Results for crystals of two elements: density, formation energy and mean nearest-neighbour distance

We look at 13 crystals of two elements in this table. The density, formation energy and mean nearest-neighbour distance were calculated with PET-OMAD-S, using UPET. Unlike the other columns, the mean atomic mass depends only on the formula.

| crystal | density (g/cm³) | formation energy (eV/atom) | mean nearest-neighbour distance (Å) | mean atomic mass (u) |
|---|---|---|---|---|
| Si5C3 (R3m) | 2.98 | 0.13 | 1.922 | 22.06 |
| SrAl4 (I4/mmm) | 2.99 | -0.21 | 2.778 | 39.11 |
| B4C3 (R-3m) | 3.00 | 0.24 | 1.610 | 11.32 |
| LiZr (P4/nmm) | 3.88 | 0.10 | 3.004 | 49.08 |
| Al3Au (Fm-3m) | 6.90 | -0.03 | 2.790 | 69.48 |
| Ge9Pb (C2) | 7.26 | 0.18 | 2.658 | 86.09 |
| PdTe2 (Pa-3) | 8.40 | -0.30 | 2.722 | 120.54 |
| TaP2 (I4/mmm) | 9.62 | -0.65 | 2.636 | 80.97 |
| HfC (zinc blende) | 10.12 | -0.24 | 2.165 | 95.25 |
| Hf2Cu (I4/mmm) | 12.82 | -0.16 | 2.809 | 140.18 |
| AuPd (R-3m) | 16.05 | -0.06 | 2.804 | 151.69 |
| IrMo (P-3m1) | 16.23 | 0.10 | 2.693 | 144.09 |
| PtIr3 (Pmmn) | 22.48 | 0.04 | 2.692 | 192.94 |

Of all crystals here, PtIr3 has the highest density: 22.48 g/cm³. Si5C3 has the lowest density: 2.98 g/cm³. Crystals with a higher mean atomic mass tend to have a higher density as well. Compare Si5C3 with B4C3. The mean atomic mass is 22.06 u for Si5C3 and 11.32 u for B4C3. By the tendency, you would expect the opposite of what we find: the density of Si5C3 is lower, 2.98 g/cm³ against 3.00 g/cm³. The density of a crystal follows from two numbers, the mean atomic mass and the volume per atom. Take their ratio, using u and Å³, and multiply by 1.6605. The result is in g/cm³. Among the crystals that contain carbon, 3 in all, the mean density is 5.37 g/cm³. Among the others it is 10.66 g/cm³.